Minimum optical phonon frequency, elastic constant C33 and transverse speed of sound across crystals that contain rubidium

The table lists minimum optical phonon frequency, elastic constant C33 and transverse speed of sound for 15 crystals that contain rubidium. All values were calculated with PBEsol in VASP 6.6.1.

| crystal | structure | min. optical phonon at Γ (cm⁻¹) | C33 (GPa) | transverse speed of sound (km/s) |
|---|---|---|---|---|
| RbScHf2O6 | P4/mmm | -168.7 | 381.4 | 3.507 |
| CsRbF2 | P4/mmm | -33.3 | 86.6 | 1.684 |
| RbLaSn2O6 | P4/mmm | 17.0 | 301.5 | 3.646 |
| RbSnAs | P6_3mc | 35.5 | 42.6 | 1.877 |
| Rb3VO8 | I-42m | 37.9 | 48.4 | 1.996 |
| Rb4HgP2 | R-3m | 39.3 | 38.4 | 1.443 |
| Rb2KVO8 | I-42m | 46.2 | 47.2 | 2.006 |
| RbTcO4 | I4_1/a | 51.9 | 28.1 | 1.599 |
| RbBiTe2 | R-3m | 54.9 | 43.9 | 1.578 |
| RbLuTe2 | R-3m | 62.7 | 54.9 | 1.752 |
| RbLuF4 | R-3m | 64.0 | 96.3 | 2.245 |
| RbLuSe2 | R-3m | 67.7 | 75.3 | 2.053 |
| RbLiSe | P4/nmm | 68.3 | 35.5 | 1.978 |
| RbYF4 | R-3m | 70.6 | 79.9 | 2.551 |
| RbSrCO3F | P-6m2 | 85.2 | 100.0 | 2.575 |

The highest transverse speed of sound belongs to RbLaSn2O6 (3.646 km/s), and the lowest transverse speed of sound to Rb4HgP2 (1.443 km/s). Where the elastic constant C33 is higher, the transverse speed of sound is mostly higher too. Compare CsRbF2 with Rb2KVO8. The elastic constant C33 is 86.6 GPa for CsRbF2 and 47.2 GPa for Rb2KVO8. The transverse speed of sound is 1.684 km/s and 2.006 km/s. So CsRbF2 has the higher elastic constant C33 and yet the lower transverse speed of sound. The mean transverse speed of sound is 2.555 km/s for the 6 crystals that contain oxygen, and 1.907 km/s for the rest. Negative values in the table mark imaginary frequencies. An imaginary mode means the structure is not stable in this form.